## Crystals that contain silicon: calculated Fermi velocity and volume per atom

The following table summarises calculated Fermi velocity and volume per atom for 10 crystals that contain silicon, obtained with r2SCAN in the unnamed plane-wave code.

```
crystal                mean Fermi velocity (×10⁵ m/s)  volume per atom (Å³)
FeSi (CsCl type)                                1.737                 10.14
TiVSi2 (P4/mmm)                                 3.046                 15.40
MoSiC2 (R3m)                                    3.181                 11.61
NbVSiC (R3m)                                    3.526                 12.86
TaWSi2 (P-6m2)                                  4.877                 15.39
Nb2SiC (P4/mmm)                                 6.080                 14.11
NiSiAs (half-Heusler)                           6.266                 14.99
HfNbSi2 (Immm)                                  6.525                 16.57
Ta2SiGe (Cmmm)                                  7.822                 16.12
Si2Sn (antifluorite)                           11.885                 23.01
```

On the whole, the volume per atom follows the Fermi velocity, with crystals of higher Fermi velocity mostly showing a larger volume per atom. The trend does not hold for every pair. For Nb2SiC the Fermi velocity is 6.080 ×10⁵ m/s, higher than the 3.046 ×10⁵ m/s of TiVSi2, but the volume per atom of Nb2SiC is 14.11 Å³, which is smaller than the 15.40 Å³ found for TiVSi2.